Using MACE with MACE-MPA-0, we computed the maximum shift of a host atom and defect formation energy of 7 hydrogen interstitials, and the table reports the results.

```
crystal,crystal structure,defect,max. shift of a host atom (Å),defect formation energy (eV)
W2MoSi6,Fmmm,"H interstitial, cell of 28 atoms",0.16,1.20
MgGa2O4,Imma,"H interstitial, cell of 29 atoms",0.24,0.92
TaB2,P6/mmm,"H interstitial, +0.75% biaxial strain in the (0001) plane, cell of 25 atoms",0.08,1.43
CrCuS2,R3m,"H interstitial, cell of 29 atoms",0.48,0.72
In4SbP3,I-42m,"H interstitial, cell of 33 atoms",0.80,0.88
AlIr,CsCl type,"H interstitial, cell of 33 atoms",0.18,1.16
Mo,bcc,"H interstitial, cell of 33 atoms",0.06,0.49
```

The maximum shift of a host atom ranges from 0.06 Å for the H interstitial in Mo to 0.80 Å for the H interstitial in In4SbP3. The data give no clear sign that the maximum shift of a host atom depends on the defect formation energy. The defects are neutral, and their energies are given for atoms exchanged with the pure elements.